# Comparing density of states near the Fermi level, net spin moment per atom and degree of spin polarisation near the Fermi level across crystals that contain nitrogen

For 8 crystals that contain nitrogen, the density of states near the Fermi level, net spin moment per atom and degree of spin polarisation near the Fermi level were calculated with r2SCAN. The calculations were done in VASP. The table shows the results. The structures used here come from an earlier relaxation with PBE.

\begin{tabular}{lrrrr}
\hline
crystal & structure & DOS within 0.2 eV of the Fermi level (states/eV per atom) & net moment per atom (μB) & degree of spin polarisation (\%) \\
\hline
Co4N & Pm-3m & 0.976 & 1.35 & 80.0 \\
VMnN2 & R-3m & 0.556 & 1.11 & 29.0 \\
Nb2VCN2 & I4mm & 0.478 & 0.29 & 39.7 \\
VPbAsN & P3m1 & 0.414 & 0.32 & 27.1 \\
ZrTiCrN3 & Imm2 & 0.311 & 0.38 & 20.4 \\
Zr2HfVN4 & Pmm2 & 0.295 & 0.27 & 1.3 \\
NbCrCN & R3m & 0.176 & 0.50 & 95.5 \\
RbAlCuN2 & P-4m2 & 0.134 & 0.20 & 19.6 \\
\hline
\end{tabular}

- The table spans values of the density of states near the Fermi level from 0.134 states/eV per atom to 0.976 states/eV per atom. The top value is found for Co4N. The bottom value is found for RbAlCuN2.
- Crystals with a larger net spin moment per atom tend to have a higher density of states near the Fermi level as well. This is a general trend and not a strict rule.
- Comparing NbCrCN and Nb2VCN2 shows an exception. The net spin moment per atom is larger for NbCrCN (0.50 μB) than for Nb2VCN2 (0.29 μB). The density of states near the Fermi level, however, is lower for NbCrCN (0.176 states/eV per atom) than for Nb2VCN2 (0.478 states/eV per atom).